## Density and volume per atom of crystals of space group R3m

Using VASP, the density and volume per atom were calculated at the PBEsol level for 12 crystals of space group R3m, and the values are summarised in the following table. The mean atomic mass is not a calculated quantity but follows directly from the chemical formula.

| crystal | mean atomic mass (u) | density (g/cm³) | volume per atom (Å³) |
|---|---|---|---|
| Cs3LuBr3Cl3 | 92 | 3.7 | 41.6 |
| NbSi4C5 | 27 | 4.0 | 11.1 |
| Rb2SI3Br3 | 91 | 4.4 | 34.5 |
| Ga7Sb4P3 | 76 | 5.1 | 24.8 |
| CdPbSbP | 118 | 6.2 | 31.5 |
| CdO | 64 | 6.5 | 16.3 |
| Ni2SeS | 57 | 6.7 | 14.2 |
| MgCd2HgO4 | 64 | 6.9 | 15.4 |
| SnPb4TeSe4 | 139 | 8.0 | 28.9 |
| Hg4SnTeS4 | 118 | 8.8 | 22.3 |
| TiNb3WC5 | 57 | 8.9 | 10.6 |
| Ag3Pd3Sn2 | 110 | 10.9 | 16.7 |

Crystals with a higher mean atomic mass generally have a larger volume per atom as well. The comparison of Hg4SnTeS4 with Rb2SI3Br3 runs counter to this trend. Although Hg4SnTeS4 has the higher mean atomic mass of the two (118 u against 91 u), its volume per atom is smaller (22.3 Å³ against 34.5 Å³). Another departure from the tendency concerns SnPb4TeSe4 and Cs3LuBr3Cl3, with mean atomic mass values of 139 u and 92 u and volume per atom values of 28.9 Å³ and 41.6 Å³, respectively, so that the higher mean atomic mass is here accompanied by the smaller volume per atom. Cs3LuBr3Cl3 shows the largest volume per atom (41.6 Å³) and TiNb3WC5 the smallest (10.6 Å³).